# Results for single layers: electron affinity, ionisation energy and band gap

We calculate the electron affinity, ionisation energy and band gap of 7 single layers with PBE+U, using VASP, and collect the results in the table below. We first relax all structures with PBEsol and then run the calculations on them.

```
crystal,electron affinity (eV),ionisation energy (eV),band gap (eV)
FeBrCl,4.041,6.489,2.4
ZnCdI4,3.860,6.110,2.3
ZnCdF4,4.683,9.046,4.4
CuBrCl,5.700,6.697,1.0
CoBrCl,3.930,6.485,2.6
ZnCdBr4,3.518,7.010,3.5
ZnCdCl4,3.486,7.785,4.3
```

Among the crystals, ZnCdF4 reaches the highest ionisation energy with 9.046 eV, while ZnCdI4 shows the lowest ionisation energy with 6.110 eV. The band gap and the ionisation energy tend to move together: where the band gap is larger, the ionisation energy is usually higher too. CoBrCl departs from this tendency. Its band gap is larger than that of CuBrCl (2.6 eV against 1.0 eV), but its ionisation energy is lower (6.485 eV against 6.697 eV).